The table lists the mean nearest-neighbour distance and electron affinity of 12 sheets that contain sulfur, calculated with rev-vdW-DF2 in Quantum ESPRESSO 7.5.

```
crystal            form  mean nearest-neighbour distance (Å)  electron affinity (eV)
Sn4SeS3    single layer                                 2.65                     3.5
GeS        single layer                                 2.42                     3.5
Ge4SeS3    single layer                                 2.45                     3.6
GeSnSeS        2 layers                                 2.55                     4.0
WS2            2 layers                                 2.42                     4.2
PtSeS          3 layers                                 2.44                     5.0
ZrHf2Se5S      2 layers                                 2.63                     5.3
ZrHf4S10       2 layers                                 2.55                     5.4
ZrSeS          4 layers                                 2.61                     5.5
HfS2           2 layers                                 2.57                     6.1
TiS2           4 layers                                 2.44                     6.4
ZrSnS4         2 layers                                 2.56                     6.5
```

Here the mean nearest-neighbour distance does not follow the electron affinity in any clear pattern.